### Films that contain silicon compared by mean nearest-neighbour distance and surface energy

Below are 14 films that contain silicon. The mean nearest-neighbour distance and surface energy shown for them are SevenNet-0+D3(BJ) results from SevenNet.

```
crystal         crystal structure    film  mean nearest-neighbour distance (Å)  surface energy (J/m²)
Si3GeO8(010)                 Cmmm   9.1 Å                               1.7630                   1.54
SnSiO4(010)                  Cmmm   9.7 Å                               1.8611                   1.53
Ca4SiGe(101)               P4/mmm  12.3 Å                               3.0527                   0.60
Sc2TiSiO7(010)                 Cm   4.4 Å                               1.7856                   1.60
Y2Si2O7(110)                 C2/m  16.3 Å                               1.7465                   1.23
SiO2(0001)                 P3_221   5.5 Å                               1.5808                   2.45
HfSiO4(100)                 I-4m2   3.7 Å                               1.7770                   0.84
SiC(11-20)                    R3m   7.7 Å                               1.7375                   2.20
Mg6SiGe2(100)                Immm   6.8 Å                               2.7144                   1.01
Si3N4(0001)                P6_3/m   4.4 Å                               1.6767                   3.08
Al2SiGeO7(010)                 Cm  11.8 Å                               1.7201                   1.87
Si2CN4(010)                P2_1/m   4.1 Å                               1.5167                   2.03
SiGeN2O(100)                 P2_1  19.3 Å                               1.6943                   1.83
Sc2Si2O7(110)                C2/m   5.1 Å                               1.7143                   1.22
```

In the table, Si3N4(0001) has the highest surface energy. That value is 3.08 J/m². At the other end sits Ca4SiGe(101), with 0.60 J/m². Put the surface energy next to the mean nearest-neighbour distance. Where the surface energy is higher, the mean nearest-neighbour distance is mostly smaller. Compare Sc2TiSiO7(010) with Sc2Si2O7(110). The surface energy is 1.60 J/m² for Sc2TiSiO7(010) and 1.22 J/m² for Sc2Si2O7(110). The mean nearest-neighbour distance is 1.7856 Å for Sc2TiSiO7(010) and 1.7143 Å for Sc2Si2O7(110). So here the trend breaks, since the mean nearest-neighbour distance of Sc2TiSiO7(010) is larger.